The table below lists the density and elastic constant C12 of 14 crystals that contain zirconium, calculated with PET-MAD-S 1.6 in UPET.

| crystal | structure | density (g/cm³) | C12 (GPa) |
|---|---|---|---|
| PbZrO3 | cubic perovskite | 8.009 | 91 |
| ZrSi4C5 | P3m1 | 3.808 | 96 |
| Li2ZrWO6 | R3 | 5.992 | 53 |
| Zr10AlGaPb6 | P-31m | 9.318 | 52 |
| Zr2Hf2PC3 | R-3m | 8.927 | 95 |
| Na2Zr3Cl8 | R3m | 3.224 | 25 |
| ZrHfW2C2 | P3m1 | 13.029 | 118 |
| SrZrO3 | cubic perovskite | 5.295 | 71 |
| ZrV3Rh12 | Im-3m | 11.075 | 168 |
| ZrHf2N4 | spinel | 9.056 | 174 |
| ZrHfAl4C5 | R3m | 5.541 | 107 |
| ZrRu | CsCl type | 9.128 | 64 |
| ZrSiO4 | F-43m | 2.189 | 97 |
| Ba2ZrPbO6 | P4/mmm | 7.239 | 65 |

With 13.029 g/cm³, the density of ZrHfW2C2 is the highest in the table. That of ZrSiO4, 2.189 g/cm³, is the lowest. Knowing the density of a crystal in this table gives no clear indication of its elastic constant C12. ZrHf2N4 and ZrRu have nearly the same density, 9.056 g/cm³ and 9.128 g/cm³, but clearly different values of elastic constant C12, 174 GPa and 64 GPa.